For 10 crystals of three elements we collect here the maximum atomic orbital moment and maximum atomic spin moment, obtained from calculations with optB86b-vdW+SOC in VASP. The crystal structures had been relaxed beforehand with r2SCAN. It should be kept in mind that the mean atomic mass follows from the formula alone and is not a computed result.

| crystal | max. orbital moment of an atom (μB) | max. spin moment of an atom (μB) | mean atomic mass (u) |
|---|---|---|---|
| MnPt2Sn (Heusler) | 0.02 | 3.76 | 141 |
| MnAu2Sn (Heusler) | 0.01 | 3.90 | 142 |
| Ti3VS8 (Immm) | 0.02 | 0.83 | 38 |
| TiAl10W (P312) | 0.01 | 0.32 | 42 |
| MnPd2Sn (Heusler) | 0.01 | 3.85 | 97 |
| MnAg2Sn (Heusler) | 0.02 | 3.88 | 97 |
| VSnO4 (P-42_1m) | 0.03 | 0.99 | 39 |
| Al2CoPd6 (Cm) | 0.20 | 1.80 | 83 |
| Mn2AlCo (F-43m) | 0.06 | 2.97 | 49 |
| VSnO4 (Cmmm) | 0.03 | 0.99 | 39 |

Of the crystals in the table, MnAu2Sn has the largest maximum atomic spin moment, at 3.90 μB, and TiAl10W the smallest, at 0.32 μB. Crystals with a higher mean atomic mass mostly show a larger maximum atomic spin moment too, even if a few do not follow this pattern. One exception is MnPt2Sn: its mean atomic mass of 141 u is higher than that of MnAg2Sn (97 u), but its maximum atomic spin moment, 3.76 μB, is smaller than the 3.88 μB of MnAg2Sn. The 5 crystals that contain manganese have a mean maximum atomic spin moment of 3.67 μB, the others one of 0.99 μB.